### Calculated maximum atomic spin moment and density of states near the Fermi level for crystals that contain selenium

This table holds maximum atomic spin moment and density of states near the Fermi level of 10 crystals that contain selenium. Each value is an LDA (VWN) result from FLEUR MaX-R8.1. Before these calculations, all structures had been relaxed with PBE+D3(BJ).

```
crystal,max. spin moment of an atom (μB),DOS within 0.2 eV of the Fermi level (states/eV per atom)
VPtSe4 (P2/m),1.2,0.5
HfVSe2S2 (P-3m1),1.1,0.4
CeBiSe2Cl2 (P4mm),0.8,1.6
TaVSe4 (P-6m2),0.6,0.8
V2Se3S (P3m1),0.5,0.8
VWSe2S2 (P-6m2),0.5,0.4
VSeS (P-6m2),0.2,1.0
VAlSe4 (P2/m),0.0,0.5
NbReSe3S (P3m1),0.0,0.7
TaReSe2S2 (P3m1),0.0,0.7
```

Here the density of states near the Fermi level varies without a clear connection to the maximum atomic spin moment. Of the crystals listed, 7 contain vanadium. For them the density of states near the Fermi level averages 0.6 states/eV per atom. The remaining crystals average 1.0 states/eV per atom.